For each of 15 point defects in crystals that contain gallium, the table gives the defect formation energy and maximum gap near the Fermi level as calculated with LDA in CP2K 2026.2.

| crystal | crystal structure | defect | defect formation energy (eV) | max. gap near the Fermi level (eV) |
|---|---|---|---|---|
| GaAl3N4 | R-3m | O interstitial, cell of 33 atoms | 1.4 | 3.03 |
| GaIn3Se3S | P3m1 | In-on-Ga antisite, cell of 32 atoms | 0.1 | 0.37 |
| Al2Ga3Sb4As | Imm2 | Ga-on-Al antisite (next to 2 As and 2 Sb), cell of 50 atoms | 0.2 | 0.35 |
| AlGa2InO6 | Cm | Al-on-Ga antisite (4-fold site), cell of 30 atoms | -2.6 | 1.95 |
| MgAlGaO4 | R3m | Al-on-Ga antisite, cell of 28 atoms | -3.3 | 3.08 |
| Ga4TeSeS2 | P3m1 | H interstitial, cell of 33 atoms | 1.6 | 0.24 |
| Ga2AsP | P-4m2 | Ga vacancy (next to 4 P), cell of 31 atoms | 4.0 | 0.86 |
| Al2GaInSb4 | I-42m | Ga-on-Al antisite, cell of 32 atoms | 0.1 | 0.58 |
| Ga2Cd3O6 | R3m | O vacancy (site 2 of 6), cell of 32 atoms | 1.8 | 0.51 |
| GaCu2BSe4 | I-4 | Ga vacancy, cell of 31 atoms | 2.1 | 0.98 |
| GaN | wurtzite | H interstitial, cell of 37 atoms | 2.6 | 1.86 |
| Al2GaInS6 | R3 | Al vacancy (site 2 of 2), cell of 29 atoms | 5.9 | 1.31 |
| Al6GaSb2As5 | R3m | As-on-Sb antisite (next to 4 Al), cell of 42 atoms | -0.8 | 0.24 |
| Al2GaInO6 | Cm | In-on-Al antisite (site 2 of 2), cell of 30 atoms | 4.5 | 2.57 |
| Ga3AlN4 | Cmm2 | Ga-on-Al antisite, +1% biaxial strain in the (110) plane, cell of 32 atoms | 1.9 | 2.20 |

The Al vacancy in Al2GaInS6 has the highest defect formation energy (5.9 eV), while the Al-on-Ga antisite in MgAlGaO4 has the lowest defect formation energy (-3.3 eV). In this table the defect formation energy and the maximum gap near the Fermi level show no clear relation. Energies are given for neutral defects, taking the pure elements as the source and sink of atoms.